The values of volume per atom and density in this table are calculated, not measured. They come from PBE+D3 runs in CP2K 2026.2 for 16 crystals that contain antimony.

```
crystal              volume per atom (Å³)  density (g/cm³)
BaCa2Sb2 (Cmc2_1)                  36.392             4.21
GaInSb2 (P-4m2)                    32.674             5.44
BiSb3Te5Se (Cm)                    32.517             6.59
GaIn2Sb2As (Imm2)                  31.411             5.44
Al3In2Sb4As (Imm2)                 30.668             4.72
Al2In4Sb3As3 (P3m1)                30.396             5.02
Sb6Te4Se3S2 (Cm)                   29.304             5.83
Sb4Te3S3 (Cm)                      28.978             5.54
Al2In4Sb3P3 (P3m1)                 28.829             4.66
BiSb3Se6 (Cm)                      27.779             6.26
AlInSbP (Pmm2)                     27.563             4.44
Sb2Se3 (Pnnm)                      27.474             5.81
BiSbS3 (R3m)                       25.219             5.62
Ga2SbP (P-4m2)                     24.917             4.87
Cu3SbP (P-6m2)                     18.882             6.04
BaSrSb4O12 (P2/m)                  16.166             5.16
```

The density and the volume per atom show no clear relation in this table. The mean atomic mass, in u, divided by the volume per atom, in Å³, gives the density. A factor of 1.6605 turns this into g/cm³. The 4 crystals that contain selenium have a mean density of 6.12 g/cm³. The others have a mean of 5.10 g/cm³.